Here we look at 13 crystals that contain germanium. For each one, the effective hole mass and band gap were calculated with TPSS, using VASP 6.6.1. The crystal structures used here had already been relaxed with PBE, which is a different method.

```
crystal	structure	hole mass (mₑ)	band gap (eV)
SiGeO4	P2_1	2.916	4.05
Hf2SiGeO8	P-1	1.981	2.80
HfSi2GeO8	P-1	1.586	2.65
MgGeN2	Pna2_1	0.537	2.60
MgGeO3	C2/c	2.117	2.46
SiGe5N8	R-3m	0.756	2.16
GeSnC14	P-4m2	0.369	1.70
Cs2CdFeGe6N6	Fm-3m	0.885	1.65
SiGe2SnO8	P-1	1.373	1.60
Cs2GePbI6	P4/m	0.168	1.11
K4Na4SiGe3As8	C2	1.468	0.86
Si13Ge	R3m	0.235	0.61
Si14GeSn	P-4m2	0.219	0.39
```

In most cases, a crystal whose effective hole mass is larger also has a larger band gap. Not every pair follows this. The band gap of K4Na4SiGe3As8 (0.86 eV) is smaller than that of MgGeN2 (2.60 eV), even though K4Na4SiGe3As8 has a larger effective hole mass, 1.468 mₑ against 0.537 mₑ. The same thing happens with MgGeO3 and HfSi2GeO8. Although MgGeO3 has a larger effective hole mass than HfSi2GeO8 (2.117 mₑ versus 1.586 mₑ), its band gap is smaller (2.46 eV versus 2.65 eV). The effective hole mass ranges from 0.168 mₑ for Cs2GePbI6 up to 2.916 mₑ for SiGeO4.